## Density, lattice parameter a and lattice parameter b of crystals of space group P2/m that contain selenium

For 9 crystals of space group P2/m that contain selenium, the density, lattice parameter a and lattice parameter b were calculated with PBE+D3(BJ), using the unnamed plane-wave code, and the results are collected in the following table.

```
crystal     density (g/cm³)   a (Å)  b (Å)
Al4Se3S3               3.70  6.1556   3.56
SnSeS                  5.28  5.9308   3.76
In4Se3S3               5.45  6.7191   3.89
TiSnSe4                5.71  5.8496   3.64
HfTiSe2S2              5.86  5.8515   3.54
VSnSe4                 6.00  5.7074   3.53
PtSnSe2S2              6.86  5.4207   3.74
PdPtSe4                8.74  4.7636   3.77
PdPtTe2Se2             9.02  4.9869   3.88
```

- As the density increases, the lattice parameter a mostly decreases.
- In4Se3S3 and Al4Se3S3 form an exception: with density values of 5.45 g/cm³ and 3.70 g/cm³, the lattice parameter a of In4Se3S3 (6.7191 Å) is larger than that of Al4Se3S3 (6.1556 Å).
- Separating the 3 crystals that contain platinum from the others gives mean lattice parameters a of 5.0571 Å and 6.0357 Å, respectively.